# Computed shear modulus, elastic constant C12 and elastic constant C33 for crystals of three elements

The table lists the shear modulus, elastic constant C12 and elastic constant C33 of 10 crystals of three elements, all calculated with PET-OMAD-S in UPET.

```
crystal,structure,shear modulus (GPa),C12 (GPa),C33 (GPa)
Mg5Se4S,I-4m2,13.3,30.67,57.30
Sc2GaCu,P4/mmm,41.7,27.22,115.72
ZnIn2Se4,I-4,17.9,27.44,48.12
KYAu10,P6/mmm,32.2,85.76,201.93
Ga4InAs5,R3m,32.8,37.49,122.64
Ga2In3N5,R3m,62.6,97.53,289.32
Al4Sb3As,I-42m,30.6,40.52,81.18
Mg3ZnSe4,R-3m,37.5,43.72,118.83
ZrTa2N3,P-3m1,111.3,183.76,353.34
GaAl3As4,I-42m,36.7,49.98,98.92
```

The elastic constant C33 ranges from 48.12 GPa for ZnIn2Se4 to 353.34 GPa for ZrTa2N3. A higher elastic constant C33 usually goes with a higher shear modulus, although the trend is not strict.

One exception involves KYAu10 and Sc2GaCu. Although KYAu10 has the higher elastic constant C33, with 201.93 GPa against 115.72 GPa, its shear modulus of 32.2 GPa is lower than that of Sc2GaCu, 41.7 GPa. The 3 crystals that contain selenium have a mean elastic constant C33 of 74.75 GPa, the others one of 180.44 GPa.